Crystals that contain platinum: band gaps

The table covers 11 crystals that contain platinum. Their band gaps were obtained from calculations with LDA in Quantum ESPRESSO. Geometries were taken from a prior relaxation with r2SCAN+D3(BJ). The column for mean atomic mass is derived from the formula alone.

| crystal | band gap (eV) | mean atomic mass (u) |
|---|---|---|
| PtO2 (CdI2 type) | 1.222 | 75.69 |
| Zr2PtS6 (P-31m) | 1.120 | 63.32 |
| HfPtS4 (P2/m) | 0.664 | 83.64 |
| PtS2 (CdI2 type) | 0.476 | 86.40 |
| ZrPtSe2S2 (Pm) | 0.397 | 84.73 |
| Pt2SnSe3S3 (P3m1) | 0.352 | 93.55 |
| PtSe2 (CdI2 type) | 0.000 | 117.67 |
| Pt4Te3Se3S2 (P3m1) | 0.000 | 122.01 |
| Pt5TeSe8S (P3m1) | 0.000 | 117.79 |
| NbPtTe2Se2 (Pm) | 0.000 | 116.85 |
| PtW2MoTe8 (Pm) | 0.000 | 139.96 |

Within one group, the band gap falls with each heavier member of the series PtO2 1.222 eV, PtS2 0.476 eV, PtSe2 0.000 eV. Where the mean atomic mass is higher, the band gap is usually smaller. Compare PtO2 and Zr2PtS6: mean atomic mass 75.69 u and 63.32 u, band gap 1.222 eV and 1.120 eV. Despite the higher mean atomic mass, PtO2 has the larger band gap. Splitting the table into the 4 crystals that contain tellurium and the rest gives mean band gaps of 0.000 eV and 0.604 eV.

Whether every crystal here can be synthesised is not established by the calculations, and some are purely hypothetical.